For 19 crystals that contain molybdenum, the table gives the densities of states near the Fermi level. These are calculated values, obtained with PBE in GPAW. Before these calculations, all structures had been relaxed with rev-vdW-DF2. Only the mean atomic mass is not a calculated result. It is obtained from the chemical formula.

```
crystal    structure  DOS within 0.2 eV of the Fermi level (states/eV per atom)  mean atomic mass (u)
WMoSb2Cl2      P-6m2                                                      0.855                    99
MoPF           P-6m2                                                      0.806                    49
MoPI           P-6m2                                                      0.786                    85
CoMoSe2S2         Cm                                                      0.694                    63
MoSnTe4         P2/m                                                      0.657                   121
PtMoS4          P2/m                                                      0.560                    70
NbMoTe4        P-6m2                                                      0.560                   117
WMoSe6          Amm2                                                      0.472                    94
MoPbSe2S2         Cm                                                      0.425                    88
NbMoSnSe6       P3m1                                                      0.411                    87
MoSnS4          P2/m                                                      0.404                    57
TaMoSnSe6       P3m1                                                      0.395                    97
MoSnTe3S        P3m1                                                      0.379                   105
MoSnSe2S2         Cm                                                      0.356                    73
TaMoO4            Pm                                                      0.310                    57
VMoS4          P-6m2                                                      0.278                    46
VMoTe4         P-6m2                                                      0.258                   110
HfMoSnSe6       P3m1                                                      0.247                    96
VMoSe4         P-6m2                                                      0.214                    77
```

Of all the crystals listed, WMoSb2Cl2 has the highest density of states near the Fermi level (0.855 states/eV per atom) and VMoSe4 the lowest (0.214 states/eV per atom). In this table there is no clear relation between the density of states near the Fermi level and the mean atomic mass. If we split the table, the 3 crystals that contain vanadium come to a mean density of states near the Fermi level of 0.250 states/eV per atom, compared with 0.520 states/eV per atom for the remaining ones.